Please find below the mean nearest-neighbour distance and surface energy of 8 films with (001) faces, which I calculated with EAM in LAMMPS.

```
crystal     crystal structure    film  mean nearest-neighbour distance (Å)  surface energy (J/m²)
Ti2Ag(001)             I4/mmm  18.1 Å                                2.913                   1.65
ZrNi(001)                Cmcm   6.1 Å                                2.639                   2.03
Pb(001)                   fcc  14.8 Å                                3.331                   0.61
TaW6(001)                C2/m  21.1 Å                                2.730                   3.02
Al5Cu(001)               P2/m  13.3 Å                                2.638                   0.92
AlCu(001)                C2/m  13.0 Å                                2.558                   1.52
Nb(001)                   bcc  13.2 Å                                2.788                   2.36
TiW4(001)                C2/m   8.2 Å                                2.682                   2.92
```

The surface energy is highest for TaW6(001) and lowest for Pb(001), at 3.02 J/m² and 0.61 J/m². I see no clear relation between the mean nearest-neighbour distance and the surface energy in this table. For ZrNi(001) and Al5Cu(001), the mean nearest-neighbour distance hardly differs (2.639 Å against 2.638 Å), while the surface energy differs clearly (2.03 J/m² against 0.92 J/m²).